Table of distance to the site's neighbours and change in volume per atom for vanadium-doped crystals that contain phosphorus

The table lists distance to the site's neighbours and change in volume per atom for 8 vanadium-doped crystals that contain phosphorus. All values were calculated with PBEsol in VASP 6.6.1.

```
crystal,crystal structure,defect,mean distance to neighbours (Å),change in volume (%)
NbP2,C2/m,"V-doped, cell of 36 atoms",2.504,-1.125
TaP,I4_1md,"V-doped, cell of 36 atoms",2.455,-0.844
AlP,zinc blende,"V-doped, cell of 54 atoms",2.354,0.003
ZnSnP2,I-42d,"V-doped, cell of 32 atoms",2.314,-1.721
Li5TiP3,C2/c,"V-doped, cell of 36 atoms",2.307,-1.152
NbP2O7,Pa-3,"V-doped, cell of 40 atoms",2.000,-1.911
TiPN3,Amm2,"V-doped, cell of 30 atoms",1.926,-0.590
BPO4,I-4,"V-doped, cell of 30 atoms",1.705,4.922
```

The change in volume per atom and the distance to the site's neighbours show no clear relation here. The change in volume per atom ranges from -1.911 % for V-doped NbP2O7 to 4.922 % for V-doped BPO4.